**Calculated Grüneisen parameter, Fermi velocity, linear thermal expansion coefficient at 300 K and heat capacity at 300 K of crystals that contain niobium**

The following 8 crystals that contain niobium were calculated with PBEsol, using VASP. For each crystal the table shows the Grüneisen parameter, Fermi velocity, linear thermal expansion coefficient at 300 K and heat capacity at 300 K.

```
crystal   structure  Grüneisen parameter at 300 K  mean Fermi velocity (×10⁵ m/s)  linear thermal expansion at 300 K (×10⁻⁶/K)  isobaric heat capacity at 300 K (J/(K·mol of atoms))
NbMo2        I4/mmm                         1.525                             7.6                                         4.97                                                  23.6
HfNbC2       P4/mmm                         1.796                             7.1                                         5.59                                                  18.9
NbAlIr2      P4/mmm                         2.115                             6.7                                         7.00                                                  23.6
NbIr3    Cu3Au type                         2.289                             6.1                                         5.95                                                  24.3
TaNbB2       P4/mmm                         1.404                             5.6                                         4.53                                                  18.1
TiTaNb2     Heusler                         1.742                             4.2                                         8.32                                                  25.5
NbNi3        I4/mmm                         1.911                             4.1                                         8.93                                                  23.8
NbGaNi2     Heusler                         2.647                             3.3                                        13.39                                                  24.9
```

The Fermi velocity is highest for NbMo2 (7.6 ×10⁵ m/s) and lowest for NbGaNi2 (3.3 ×10⁵ m/s). The linear thermal expansion coefficient at 300 K and the Fermi velocity tend to move in opposite directions here: a larger linear thermal expansion coefficient at 300 K usually comes with a lower Fermi velocity. The trend does not hold for HfNbC2 and TaNbB2. The linear thermal expansion coefficient at 300 K is 5.59 ×10⁻⁶/K for HfNbC2 and 4.53 ×10⁻⁶/K for TaNbB2, while the Fermi velocity is 7.1 ×10⁵ m/s and 5.6 ×10⁵ m/s respectively, so the Fermi velocity of HfNbC2 is higher.